For 11 crystals of space group P-6m2, we calculated densities of states near the Fermi level with MS2, using GPAW. The results are given in the following table. Structural relaxation had been done separately, with rev-vdW-DF2, prior to the calculations reported here. Only the mean atomic mass is not a calculated quantity here. It is fixed by the formula.

| crystal | DOS within 0.2 eV of the Fermi level (states/eV per atom) | mean atomic mass (u) |
|---|---|---|
| HfWTe2S2 | 0.303 | 113.6 |
| HfReSe2S2 | 0.394 | 97.8 |
| ReWSe2S2 | 0.450 | 98.7 |
| ZrReSe2S2 | 0.456 | 83.2 |
| TaWTe2Se2 | 0.497 | 129.7 |
| NbMoSe2S2 | 0.502 | 68.5 |
| SiSn2C | 0.594 | 69.4 |
| WMoP2I2 | 0.630 | 99.3 |
| SiPb2C | 0.654 | 113.6 |
| NbSbBr | 0.683 | 98.2 |
| TiWP2I2 | 1.272 | 91.2 |

At the upper end of the density of states near the Fermi level column stands TiWP2I2 with 1.272 states/eV per atom. At the lower end stands HfWTe2S2 with 0.303 states/eV per atom. No clear connection between the density of states near the Fermi level and the mean atomic mass can be seen in these data.